# Sulfur-doped crystals that contain iodine: change in volume per atom and distance to the site's neighbours

The table below holds the change in volume per atom and distance to the site's neighbours for 6 sulfur-doped crystals that contain iodine. All values are computed with PBE in the unnamed code.

| crystal | crystal structure | defect | change in volume (%) | mean distance to neighbours (Å) |
|---|---|---|---|---|
| AgI | I-4m2 | S-doped, +3% biaxial strain in the (001) plane, cell of 32 atoms | −2.9 | 2.45 |
| Sc8P3I3 | C2/m | S-doped, cell of 28 atoms | −3.3 | 2.53 |
| BaIF | P4/nmm | S-doped, cell of 24 atoms | −2.1 | 3.97 |
| Cs2SnI3Br3 | Fmm2 | S-doped, cell of 36 atoms | 1.5 | 2.48 |
| MgCdPI | P3m1 | S-doped, −1% biaxial strain in the (0001) plane, cell of 36 atoms | 0.4 | 2.54 |
| Cs2SnI6 | Fm-3m | S-doped, cell of 36 atoms | −1.2 | 2.43 |

I could not find a clear link between the change in volume per atom and the distance to the site's neighbours in these data. Of all the crystals here, S-doped Cs2SnI3Br3 has the largest change in volume per atom (1.5 %) and S-doped Sc8P3I3 the smallest change in volume per atom (−3.3 %).